Below are 8 crystals that contain tin, each with its density and Poisson's ratio as calculated with PET-OMat-S in UPET.

| crystal | structure | density (g/cm³) | Poisson's ratio |
|---|---|---|---|
| Ni8Cu2Ag2Sn3Sb | I4/mmm | 9.548 | 0.3934 |
| NiCu2Sn | F-43m | 9.136 | 0.4014 |
| SnPbO3 | cubic perovskite | 8.832 | 0.2681 |
| ZrCuSn2 | P4/nmm | 7.989 | 0.3002 |
| Ta2NiSnO8 | C2/m | 6.511 | 0.2514 |
| VInSnC | P3m1 | 6.078 | 0.3920 |
| SiSn4 | R-3m | 5.030 | 0.2525 |
| Si3Sn2C | P3m1 | 4.340 | 0.2668 |

The highest density belongs to Ni8Cu2Ag2Sn3Sb (9.548 g/cm³), the lowest to Si3Sn2C (4.340 g/cm³). Crystals with a higher Poisson's ratio mostly have a higher density as well. VInSnC departs from this tendency: its Poisson's ratio is higher than that of SnPbO3 (0.3920 against 0.2681), yet its density is lower (6.078 g/cm³ against 8.832 g/cm³).